This entry covers 11 crystals that contain oxygen. Their elastic constant C11, elastic constant C13 and maximum zone-centre phonon frequency without LO shift were calculated with SevenNet-0+D3(BJ), using SevenNet.

```
crystal     structure  C11 (GPa)  C13 (GPa)  max. phonon at Γ, no LO shift (cm⁻¹)
Lu4Ti3O12         R-3        348     103.00                                   750
KLiTa2O6           R3        173      53.84                                   931
Mg2GeSnO6          R3        298      88.18                                   645
AlInO3            R3m        115      55.91                                   662
Y4HfGe3O14       R-3m        313     140.87                                   767
ZnSnO2           I4mm        105      49.11                                   464
SnSiO4           R-3m        134      77.50                                  1136
AlIn3O6            R3        289     109.02                                   614
LiBiO3           R-3c        184      70.13                                   600
La2YAlO6          R-3        249      81.36                                   675
Sc3BiO6            R3        251      97.65                                   627
```

The elastic constant C13 and the elastic constant C11 tend to rise together. Some crystals do not follow this. AlInO3 and KLiTa2O6 do not fit the tendency. The elastic constant C13 is 55.91 GPa for AlInO3 and 53.84 GPa for KLiTa2O6. The elastic constant C11 is 115 GPa for AlInO3 and 173 GPa for KLiTa2O6, so the elastic constant C11 of AlInO3 is lower. Of all entries, Lu4Ti3O12 shows the highest elastic constant C11 (348 GPa). The lowest elastic constant C11 belongs to ZnSnO2 (105 GPa).